Calculated volume per atom, Fermi velocity and density of states near the Fermi level of crystals that contain indium

For 8 crystals that contain indium, the volume per atom, Fermi velocity and density of states near the Fermi level were calculated with r2SCAN+SOC, using the unnamed code. The results are given in the following table. Values of the mean atomic mass were taken from the chemical formula and did not come from the calculations.

| crystal | structure | volume per atom (Å³) | mean Fermi velocity (×10⁵ m/s) | DOS within 0.2 eV of the Fermi level (states/eV per atom) | mean atomic mass (u) |
|---|---|---|---|---|---|
| InTe | rock salt | 30.269 | 9.505 | 0.47 | 121 |
| InAuSn2 | P-3m1 | 26.242 | 9.252 | 0.33 | 137 |
| InHg | R-3m | 25.232 | 12.674 | 0.42 | 158 |
| InCuTe2 | R-3m | 24.892 | 5.804 | 0.55 | 108 |
| InAg | C2/m | 21.050 | 12.418 | 0.30 | 111 |
| InMo3 | P4/mmm | 17.006 | 3.412 | 0.60 | 101 |
| InCu2Ag | F-43m | 15.435 | 13.338 | 0.26 | 87 |
| Zn2InN | R-3m | 15.007 | 5.904 | 0.23 | 65 |

Among these crystals, Zn2InN had the smallest volume per atom (15.007 Å³) and InTe the largest (30.269 Å³). On the whole, the volume per atom increased with the mean atomic mass, so that crystals with a higher mean atomic mass mostly had a larger volume per atom. An exception to this tendency was InHg: its mean atomic mass was higher than that of InTe (158 u against 121 u), yet its volume per atom was smaller (25.232 Å³ against 30.269 Å³).